# Crystals of space group P-6m2: maximum zone-centre phonon frequency without LO shift, transverse speed of sound and shear modulus

The maximum zone-centre phonon frequency without LO shift, transverse speed of sound and shear modulus shown here were obtained from SevenNet-l3i5+D3(BJ) calculations in SevenNet for 9 crystals of space group P-6m2.

| crystal | max. phonon at Γ, no LO shift (cm⁻¹) | transverse speed of sound (km/s) | shear modulus (GPa) |
|---|---|---|---|
| ScBe2N2Cl | 781 | 4.758 | 78 |
| Be2InN2Cl | 726 | 3.876 | 75 |
| Sc2AlInO6 | 764 | 3.753 | 65 |
| YSc2AlO6 | 801 | 3.607 | 53 |
| YBe2N2Cl | 732 | 3.591 | 52 |
| AlGaIn2O6 | 692 | 3.551 | 77 |
| Ga2InCuO4 | 705 | 2.788 | 51 |
| KCdCClO3 | 1381 | 2.220 | 17 |
| KCdHCO3 | 1429 | 2.021 | 15 |

ScBe2N2Cl came out with the highest transverse speed of sound, 4.758 km/s, and KCdHCO3 with the lowest transverse speed of sound, 2.021 km/s. When the crystals were compared, those with a higher shear modulus mostly also had a higher transverse speed of sound. This did not hold for AlGaIn2O6 and Sc2AlInO6. The shear modulus of AlGaIn2O6 was higher, 77 GPa against 65 GPa, yet its transverse speed of sound was lower, 3.551 km/s against 3.753 km/s. The calculations did not establish whether all of the crystals can be synthesised, and some of them are known only on paper.